What you see in the table are the densities of states near the Fermi level of 10 crystals of space group P4/mmm, calculated with PW91 using FLEUR MaX-R8.1. The crystal structures were relaxed beforehand with r2SCAN, and these calculations start from those structures. Keep in mind that the mean atomic mass comes from the formula, not from the calculations.

```
crystal	DOS within 0.2 eV of the Fermi level (states/eV per atom)	mean atomic mass (u)
Cs2TlAuI6	0.3	143
NaCu4Se3	0.4	64
TlCu4Se3	0.4	87
KCu4Se3	0.4	66
CsCu4Se3	0.5	78
GaPt6Bi	0.5	181
GaPt6Pb	0.5	181
GaPt6As	0.7	164
NbV3N4	0.8	38
TaNbRu6	1.2	110
```

The mean atomic mass and the density of states near the Fermi level seem unrelated for these crystals, at least in any way the table makes clear. For the 4 crystals that contain selenium, the density of states near the Fermi level averages 0.4 states/eV per atom, compared with 0.7 states/eV per atom for the remaining ones.